For 8 crystals that contain gallium, the band gaps listed here come from calculations with GLLB-SC, carried out in GPAW. All values refer to crystal structures that were relaxed beforehand with PBE. The mean atomic mass does not come from the calculations at all but simply from the composition in the formula.

```
crystal             band gap (eV)  mean atomic mass (u)
GaTlTeSe (Fmmm)             1.302                120.17
AlGa2SbAs2 (I-4m2)          0.515                 73.01
GaInAg2S4 (I-4)             1.693                 66.07
GaAlAs2 (C222)              1.742                 61.64
Ga3InO6 (Cm)                3.761                 42.00
GaN (zinc blende)           2.680                 41.87
AlGa3Cu4O8 (P-3m1)          2.090                 38.65
GaAlN2 (P-4m2)              4.279                 31.18
```

The band gap spans a range from 0.515 eV for AlGa2SbAs2 up to 4.279 eV for GaAlN2. In most cases, the crystals with the larger band gap turn out to be the ones with the lower mean atomic mass. The comparison between Ga3InO6 and AlGa3Cu4O8 breaks the pattern. The band gap is 3.761 eV for Ga3InO6 and 2.090 eV for AlGa3Cu4O8, but the mean atomic mass of Ga3InO6, 42.00 u, is higher than the 38.65 u found for AlGa3Cu4O8.